### Crystals of space group P6_222: calculated mean nearest-neighbour distance and lattice parameter c

Below are 6 crystals of space group P6_222. Their mean nearest-neighbour distance and lattice parameter c come from optB88-vdW calculations carried out in CP2K 2026.2.

```
crystal  mean nearest-neighbour distance (Å)  c (Å)
NbGe2                                  2.715  6.871
TaGe2                                  2.700  6.824
CrSi2                                  2.477  6.372
TiO2                                   1.819  6.313
GeO2                                   1.751  5.972
SiO2                                   1.619  5.578
```

Among these crystals, SiO2 has the smallest mean nearest-neighbour distance, 1.619 Å, while that of NbGe2 is largest, 2.715 Å. Sorted by mean nearest-neighbour distance, the crystals stand in exactly the same order as sorted by lattice parameter c.